Unnamed-code calculations with r2SCAN+D3(BJ) supplied the ionisation energy, electron affinity and layer spacing of the 19 sheets that contain oxygen tabulated below.

| crystal | form | ionisation energy (eV) | electron affinity (eV) | layer spacing (Å) |
|---|---|---|---|---|
| V2O5 | 2 layers | 9.15 | 6.864 | 4.3845 |
| MgMn2O8 | 2 layers | 8.75 | 6.795 | 5.7696 |
| VMoO5 | 2 layers | 6.44 | 5.763 | 4.3462 |
| WMoO4 | 2 layers | 6.55 | 5.496 | 4.9971 |
| AgNO2 | 2 layers | 6.58 | 5.270 | 3.4901 |
| HfW2O8 | 3 layers | 9.37 | 5.121 | 5.8912 |
| NbBr2O | 2 layers | 5.95 | 4.827 | 6.7590 |
| NbI2O | 3 layers | 5.48 | 4.362 | 7.4386 |
| Au2SO4 | 2 layers | 5.85 | 4.137 | 4.0261 |
| MgSn2O3 | 2 layers | 4.27 | 3.645 | 4.8694 |
| Sn2O3 | 2 layers | 5.44 | 3.429 | 6.6552 |
| Cu2SO4 | 3 layers | 5.15 | 3.365 | 3.6344 |
| ZnSn2O3 | 2 layers | 5.06 | 3.193 | 4.7697 |
| LaYI2O2 | 2 layers | 6.69 | 2.586 | 9.2752 |
| Al2Si4O11 | 2 layers | 7.27 | 2.219 | 9.2524 |
| CaCl2O4 | 2 layers | 4.94 | 1.823 | 6.1306 |
| ZnH2O2 | 2 layers | 4.00 | 1.009 | 4.5436 |
| AlHO2 | 4 layers | 5.98 | 0.705 | 5.9828 |
| LiHO | 5 layers | 5.21 | 0.591 | 4.1419 |

- The layer spacing ranges from 3.4901 Å for AgNO2 to 9.2752 Å for LaYI2O2.
- No clear relation between layer spacing and electron affinity appears in this table.
- Similar layer spacing does not imply similar electron affinity: HfW2O8 (5.8912 Å, 5.121 eV) and AlHO2 (5.9828 Å, 0.705 eV) show this.